The table reports band gap, volume per atom and shear modulus for 6 crystals with the fluorite structure that contain fluorine. These values were not measured but calculated, with PBE in VASP.

| crystal | band gap (eV) | volume per atom (Å³) | shear modulus (GPa) |
|---|---|---|---|
| MgF2 | 6.198 | 10.320 | 33.5 |
| CdF2 | 2.867 | 13.799 | 27.5 |
| CaF2 | 7.110 | 13.984 | 38.3 |
| HgF2 | 0.902 | 15.040 | 11.9 |
| SrF2 | 6.744 | 16.808 | 31.9 |
| PbF2 | 4.419 | 17.952 | 22.9 |

- A broad positive relation between shear modulus and band gap is seen: the crystals with a higher shear modulus mostly show a larger band gap.
- One deviation is seen for MgF2 compared with SrF2: the shear modulus is higher for MgF2 (33.5 GPa) than for SrF2 (31.9 GPa), whereas the band gap of MgF2 (6.198 eV) is smaller than that of SrF2 (6.744 eV).
- In the sequence MgF2 33.5 GPa, CaF2 38.3 GPa, SrF2 31.9 GPa, only one element changes, moving down its group, yet the shear modulus neither increases nor decreases throughout.
- The highest shear modulus in the table is found for CaF2 (38.3 GPa), and the lowest shear modulus for HgF2 (11.9 GPa).